## Surface energy and mean nearest-neighbour distance of films with (11-20) faces that contain nitrogen

We report the surface energy and mean nearest-neighbour distance of 9 films with (11-20) faces that contain nitrogen, calculated at the PET-MAD-S 1.6 level with UPET.

```
crystal          crystal structure   film  surface energy (J/m²)  mean nearest-neighbour distance (Å)
ZrHfCN(11-20)                 P3m1  9.6 Å                    3.0                                2.199
Y2ScGaN4(11-20)                R3m  6.6 Å                    1.9                                2.080
Nb2CN(11-20)                  P3m1  9.9 Å                    1.8                                2.037
YSc2AlN4(11-20)                R3m  6.3 Å                    2.2                                2.013
NbAlN2(11-20)                 R-3m  5.8 Å                    2.7                                1.968
ZnSiN2(11-20)                 P3m1  6.2 Å                    1.2                                1.744
GaBSbN(11-20)                 P3m1  3.4 Å                    0.1                                1.732
AlBPN(11-20)                   R3m  6.3 Å                    1.5                                1.697
AlB2N3(11-20)                 P3m1  6.9 Å                    1.4                                1.560
```

The surface energy and the mean nearest-neighbour distance broadly rise together: where the surface energy is higher, the mean nearest-neighbour distance is mostly larger. NbAlN2(11-20) and Y2ScGaN4(11-20) go against this trend: NbAlN2(11-20) has the higher surface energy of the two (2.7 J/m² against 1.9 J/m²), yet its mean nearest-neighbour distance is smaller (1.968 Å against 2.080 Å).

AlBPN(11-20) and ZnSiN2(11-20) do not follow the tendency either, since AlBPN(11-20) has the higher surface energy (1.5 J/m² vs. 1.2 J/m²) while its mean nearest-neighbour distance is smaller than that of ZnSiN2(11-20) (1.697 Å vs. 1.744 Å). Among these crystals, ZrHfCN(11-20) has the largest mean nearest-neighbour distance (2.199 Å) and AlB2N3(11-20) the smallest (1.560 Å).